# Crystals that contain platinum: static permittivity, electronic permittivity and maximum zone-centre phonon frequency without LO shift

The static permittivity, electronic permittivity and maximum zone-centre phonon frequency without LO shift listed here for 9 crystals that contain platinum are calculated values (PBE, the unnamed code).

```
crystal,static relative permittivity,electronic relative permittivity,"max. phonon at Γ, no LO shift (cm⁻¹)"
K2PtF6 (P-3m1),9,2.32,557.1
Rb2PtF6 (P-3m1),7,2.33,550.4
Cs2PtCl6 (Fm-3m),6,2.92,317.1
Cs3RbPt2Cl12 (P-4m2),7,2.94,318.0
Na2PtO2 (Immm),9,4.46,526.9
HfPtSi (half-Heusler),19,15.65,249.9
HfPtSn (half-Heusler),21,16.60,165.4
ZrPtSn (half-Heusler),22,17.44,182.6
TiPtSn (half-Heusler),26,20.70,205.6
```

Sorting by maximum zone-centre phonon frequency without LO shift roughly reverses the order by electronic permittivity, with lower electronic permittivities mostly among crystals of higher maximum zone-centre phonon frequency without LO shift. An exception: Na2PtO2 has a higher maximum zone-centre phonon frequency without LO shift than Cs2PtCl6 (526.9 cm⁻¹ against 317.1 cm⁻¹), yet its electronic permittivity is higher (4.46 against 2.92). Going down the group in TiPtSn 20.70, ZrPtSn 17.44, HfPtSn 16.60, each substitution decreases the electronic permittivity. If the table is split, the 3 crystals that contain tin come to a mean electronic permittivity of 18.25, the rest to 5.10. The electronic permittivity ranges from 2.32 for K2PtF6 to 20.70 for TiPtSn.